The following table gives calculated maximum shift of a host atom, defect formation energy and outward shift of the neighbours for 8 ruthenium vacancies. The calculations used PBEsol as implemented in GPAW.

| crystal | crystal structure | defect | max. shift of a host atom (Å) | defect formation energy (eV) | mean outward shift of neighbours (Å) |
|---|---|---|---|---|---|
| NiRuGe4 | R-3m | Ru vacancy, cell of 23 atoms | 0.14 | 0.949 | -0.07 |
| Al2Ru | I4/mmm | Ru vacancy, −0.5% biaxial strain in the (001) plane, cell of 26 atoms | 0.08 | 2.780 | -0.03 |
| RuS2 | Pa-3 | Ru vacancy, cell of 23 atoms | 0.05 | 3.700 | 0.04 |
| Fe7Ru | Im-3m | Ru vacancy, cell of 31 atoms | 0.10 | 1.805 | -0.10 |
| FeRu2Sn | Heusler | Ru vacancy, cell of 31 atoms | 0.16 | 0.495 | -0.09 |
| TiRu | CsCl type | Ru vacancy, cell of 31 atoms | 0.06 | 1.310 | -0.06 |
| RuO2 | P4_2/mnm | Ru vacancy, cell of 23 atoms | 0.23 | -0.537 | 0.19 |
| Ru4Si3Ge | R3 | Ru vacancy (next to 1 Ge, 6 Ru and 6 Si), cell of 31 atoms | 0.19 | 1.521 | -0.06 |

Among the crystals listed, the Ru vacancy in RuO2 has the largest maximum shift of a host atom, at 0.23 Å, and the Ru vacancy in RuS2 the smallest maximum shift of a host atom, at 0.05 Å. In most pairs of crystals, the one whose defect formation energy is higher has the smaller maximum shift of a host atom. One departure from the trend concerns the Ru vacancy in Fe7Ru and the Ru vacancy in TiRu. The defect formation energy is 1.805 eV for the Ru vacancy in Fe7Ru and 1.310 eV for the Ru vacancy in TiRu, while the maximum shift of a host atom is 0.10 Å and 0.06 Å respectively, so the maximum shift of a host atom of the Ru vacancy in Fe7Ru is larger. Likewise, the Ru vacancy in Ru4Si3Ge and the Ru vacancy in NiRuGe4 do not follow the pattern. With 1.521 eV, the Ru vacancy in Ru4Si3Ge has the higher defect formation energy of the two, compared with 0.949 eV for the Ru vacancy in NiRuGe4, yet the maximum shift of a host atom of the Ru vacancy in Ru4Si3Ge (0.19 Å) is larger than that of the Ru vacancy in NiRuGe4 (0.14 Å). The defects are neutral, and their energies refer to atoms exchanged with the pure elements.